### Calculated bulk modulus and maximum zone-centre phonon frequency without LO shift for crystals of space group Imm2 that contain palladium

The table holds calculated bulk modulus and maximum zone-centre phonon frequency without LO shift. It covers 11 crystals of space group Imm2 that contain palladium. The calculations used PET-OMat-S in UPET.

\begin{tabular}{lrr}
\hline
crystal & bulk modulus (GPa) & max. phonon at Γ, no LO shift (cm⁻¹) \\
\hline
Ni2PdPt2 & 204.8 & 220.67 \\
VNiPd & 189.9 & 236.02 \\
CoPdPt & 175.5 & 196.36 \\
NiPdIrSi6 & 149.0 & 383.46 \\
NiPdRuSi6 & 145.1 & 370.78 \\
CoPdRuSi6 & 143.8 & 418.72 \\
NiPdPtSi6 & 135.7 & 370.98 \\
Mn3FeNiPd3 & 129.7 & 238.24 \\
Lu3PdPt2Bi3 & 88.3 & 141.83 \\
Ca2MgHgPd & 42.4 & 240.89 \\
Ca2MgCdPd & 40.3 & 242.77 \\
\hline
\end{tabular}

The bulk modulus ranges from 40.3 GPa for Ca2MgCdPd to 204.8 GPa for Ni2PdPt2. The bulk modulus does not predict the maximum zone-centre phonon frequency without LO shift here. No clear tendency is visible. The mean bulk modulus is 159.0 GPa for the 6 crystals that contain nickel, and 98.1 GPa for the rest.